Calculated lattice parameter b, maximum atomic spin moment and lattice parameter a of crystals of space group Pmmm that contain nickel

Here are 10 crystals of space group Pmmm that contain nickel with their lattice parameter b, maximum atomic spin moment and lattice parameter a. Every value comes from a PBE+U calculation run in VASP 6.6.1.

```
crystal	b (Å)	max. spin moment of an atom (μB)	a (Å)
Eu2Ni5Cu5	5.08	6.71	3.99
LaGdCo4Ni6	4.82	6.99	3.99
Eu2Zn5Ni5	5.37	6.72	3.96
GdYNi10	4.88	6.93	3.96
Ba2LaNi3O7	4.04	1.69	3.93
Ba2YNi3O7	3.99	1.69	3.87
Ba2LuNi3O7	3.96	1.68	3.84
Ca2LuNi3O7	3.90	1.64	3.66
SrCaNi2O4	4.07	1.75	3.31
Sr3MgNi4O8	4.06	1.72	3.27
```

Of all the crystals here, Eu2Zn5Ni5 has the largest lattice parameter b (5.37 Å) and Ca2LuNi3O7 the smallest (3.90 Å). Look down the table and a trend appears: crystals whose lattice parameter b is larger usually have a maximum atomic spin moment that is larger. The trend does not hold for Eu2Ni5Cu5 and LaGdCo4Ni6. With 5.08 Å against 4.82 Å, Eu2Ni5Cu5 is the one whose lattice parameter b is larger, but its maximum atomic spin moment is smaller (6.71 μB against 6.99 μB). Split the table in two. The 6 crystals that contain oxygen average 4.00 Å in lattice parameter b, the others 5.04 Å.